### Crystals that contain nickel compared by formation energy, volume per atom and density

For 13 crystals that contain nickel, the formation energy, volume per atom and density were calculated with PET-OMat-S, using UPET 0.3.1, and the results are collected in the following table. The column of mean atomic mass is obtained from the formula of each crystal rather than from the calculations.

\begin{tabular}{lrrrrr}
\hline
crystal & structure & mean atomic mass (u) & formation energy (eV/atom) & volume per atom (Å³) & density (g/cm³) \\
\hline
Fe3CoNi4B4 & Amm2 & 42.0 & -0.261 & 8.774 & 7.956 \\
CoNi & R-3m & 58.8 & 0.008 & 10.788 & 9.053 \\
Co4Ni3Cu & P-4m2 & 59.4 & 0.034 & 10.923 & 9.033 \\
NiCu & P3m1 & 61.1 & 0.012 & 11.194 & 9.067 \\
Ni3Cu4 & C2/m & 61.5 & 0.021 & 11.262 & 9.063 \\
CoNi2Pd2 & I4mm & 77.8 & 0.030 & 12.727 & 10.155 \\
Al3NiRu2 & Pmmm & 57.0 & -0.701 & 13.069 & 7.237 \\
NiRu3 & Cu3Au type & 90.5 & 0.190 & 13.127 & 11.445 \\
Ni2Pt2SiGe & P-6m2 & 101.4 & -0.370 & 13.292 & 12.665 \\
CdNi2Ru & Heusler & 82.7 & 0.311 & 13.853 & 9.915 \\
HfNiSi2 & Pmm2 & 73.3 & -0.425 & 14.943 & 8.150 \\
CoNi2Ge6 & Immm & 68.0 & -0.169 & 15.349 & 7.358 \\
NiW2 & fluorite & 142.1 & 0.773 & 15.987 & 14.762 \\
\hline
\end{tabular}

Of the crystals listed, NiW2 has the highest density, at 14.762 g/cm³, and Al3NiRu2 the lowest density, at 7.237 g/cm³. As a rule, though with some exceptions, the crystals with a higher density are also those with a higher mean atomic mass. CoNi departs from this trend. Its density is higher than that of CoNi2Ge6 (9.053 g/cm³ against 7.358 g/cm³), yet its mean atomic mass is lower (58.8 u against 68.0 u). The atoms of CoNi2Ge6 take up more room than those of CoNi, at 15.349 Å³ per atom compared with 10.788 Å³. Because density equals the mean atomic mass divided by the volume per atom, this is sufficient to make CoNi2Ge6 the less dense of the two, even though its atoms are heavier.